Volume per atom, Poisson's ratio, Debye temperature and longitudinal speed of sound for a set of crystals of space group Pmmm

Below are volume per atom, Poisson's ratio, Debye temperature and longitudinal speed of sound of 14 crystals of space group Pmmm. They come from EAM calculations run in LAMMPS.

| crystal | volume per atom (Å³) | Poisson's ratio | elastic Debye temperature (K) | longitudinal speed of sound (km/s) |
|---|---|---|---|---|
| TiTaW2 | 16.7 | 0.301 | 331.09 | 4.8 |
| PdPt3 | 14.9 | 0.394 | 249.93 | 4.4 |
| FeCoPt2 | 12.8 | 0.374 | 278.42 | 4.3 |
| Fe2CoAu | 12.8 | 0.372 | 266.69 | 4.1 |
| Fe2Ni2PdPt3 | 12.8 | 0.378 | 273.47 | 4.3 |
| FeCo2Pd | 12.3 | 0.366 | 331.58 | 5.0 |
| Co2NiPd | 12.2 | 0.354 | 343.45 | 5.0 |
| Co2CuPt | 11.9 | 0.363 | 295.18 | 4.3 |
| Fe2NiPt | 11.8 | 0.382 | 269.12 | 4.2 |
| Fe2CoNi4Pd | 11.7 | 0.337 | 362.40 | 5.0 |
| Co3Ni7PdPt | 11.6 | 0.337 | 368.40 | 5.0 |
| CoNi2Cu3 | 11.4 | 0.289 | 403.04 | 5.0 |
| Fe5Co6Pt | 11.4 | 0.341 | 401.48 | 5.5 |
| Fe2Ni5Pt | 11.3 | 0.339 | 356.65 | 4.8 |

For the Poisson's ratio, CoNi2Cu3 marks the low end of the table and PdPt3 the high end. Sorting by the Debye temperature roughly sorts the crystals by the Poisson's ratio in reverse.

One exception involves Fe5Co6Pt and TiTaW2. Of the two, Fe5Co6Pt has the higher Debye temperature, 401.48 K to 331.09 K. Its Poisson's ratio, at 0.341, is higher than the 0.301 of TiTaW2. The mean Poisson's ratio is 0.363 among the 8 crystals that contain platinum. It is 0.337 among the others.